## Calculated band gaps of crystals that contain magnesium

The following table covers 7 crystals that contain magnesium. The band gaps given there were calculated in VASP 6.6.1 with HSE06. The calculations used crystal structures that had previously been relaxed with PBE. The mean atomic mass in the table is not a result of the calculations. It follows directly from the formula.

| crystal | structure | band gap (eV) | mean atomic mass (u) |
|---|---|---|---|
| Mg3AsP | Cmme | 1.138 | 35.8 |
| NaLiMg2Pd2H6 | P-3m1 | 0.000 | 24.8 |
| MgZn3S4 | P-43m | 3.457 | 43.6 |
| Mg2PBr | P3m1 | 2.630 | 39.9 |
| Mg2PbP2 | P-4m2 | 0.000 | 63.6 |
| MgZnO2 | Pmn2_1 | 3.460 | 30.4 |
| MgNiO2 | P3m1 | 4.223 | 28.7 |

There is no evident connection between the band gap and the mean atomic mass among these crystals. The mean band gap is 1.256 eV for the 3 crystals that contain phosphorus, against 2.785 eV for the rest.